### Values of work function and density of states near the Fermi level in films that contain platinum

For 14 films that contain platinum, we calculated the work function and density of states near the Fermi level with RPBE, using SIESTA. The results are collected in the table below. We used structures that had previously been relaxed with PBE.

| crystal | crystal structure | film | work function (eV) | DOS within 0.2 eV of the Fermi level (states/eV per atom) |
|---|---|---|---|---|
| VNiPt(010) | Imm2 | 5.5 Å | 4.033 | 1.68 |
| Co3Ni2PtIr2(100) | – | 10 Å, Pt at the surface | 4.611 | 1.32 |
| MnPt3(111) | Cu3Au type | 6.8 Å | 4.949 | 1.02 |
| Ni2Cu3Pt(111) | – | 13 Å, Pt at the surface | 5.093 | 1.01 |
| VPtSi(110) | half-Heusler | 8.2 Å | 4.152 | 0.70 |
| Pt2SiGe(010) | P2_1/m | 3.7 Å | 4.753 | 0.62 |
| NiPtGe2(010) | Pmn2_1 | 5.6 Å | 4.345 | 0.61 |
| NiPtSi(11-20) | P3m1 | 3.9 Å | 4.681 | 0.60 |
| Pd2Pt6Si3Ge(100) | – | 8 Å, Pd at the surface | 4.765 | 0.60 |
| PtSi(100) | Pnma | 5.7 Å | 4.916 | 0.57 |
| Ta2Pt6Si3Ge(100) | – | 8 Å, Ta at the surface | 4.474 | 0.43 |
| Al2Pd3Pt(001) | – | 7 Å, Pt at the surface | 4.555 | 0.41 |
| Pt6Si3GeSn2(100) | – | 8 Å, Sn at the surface | 4.085 | 0.36 |
| AlCuPt(010) | Ima2 | 13.1 Å | 4.394 | 0.32 |

The density of states near the Fermi level and the work function vary largely independently of each other across the table. Of the crystals listed, 5 contain nickel. Their density of states near the Fermi level averages 1.04 states/eV per atom, against 0.56 states/eV per atom for the remaining ones.